For 8 crystals of space group C2 that contain oxygen, the table reports the bulk modulus and lattice parameter c. These are calculated values: GPAW was used with PBEsol throughout.

| crystal | bulk modulus (GPa) | c (Å) |
|---|---|---|
| YInSi2O7 | 146.3 | 4.729 |
| TiGe2O6 | 22.0 | 5.781 |
| LaYNb2O8 | 140.5 | 5.104 |
| V2ZnCdO7 | 101.9 | 4.946 |
| GeC3O8 | 93.1 | 6.120 |
| ScInSi2O7 | 163.9 | 4.727 |
| Si3SnO8 | 12.4 | 7.210 |
| Ge2SnO6 | 28.9 | 5.880 |

The bulk modulus ranges from 12.4 GPa for Si3SnO8 to 163.9 GPa for ScInSi2O7. As a general tendency, the lattice parameter c is smaller where the bulk modulus is higher.

Compare GeC3O8 with TiGe2O6. Although GeC3O8 has the higher bulk modulus (93.1 GPa, against 22.0 GPa for TiGe2O6), its lattice parameter c of 6.120 Å is larger than the 5.781 Å of TiGe2O6. For the 3 crystals in the table that contain germanium, the bulk modulus averages 48.0 GPa, while the remaining crystals average 113.0 GPa.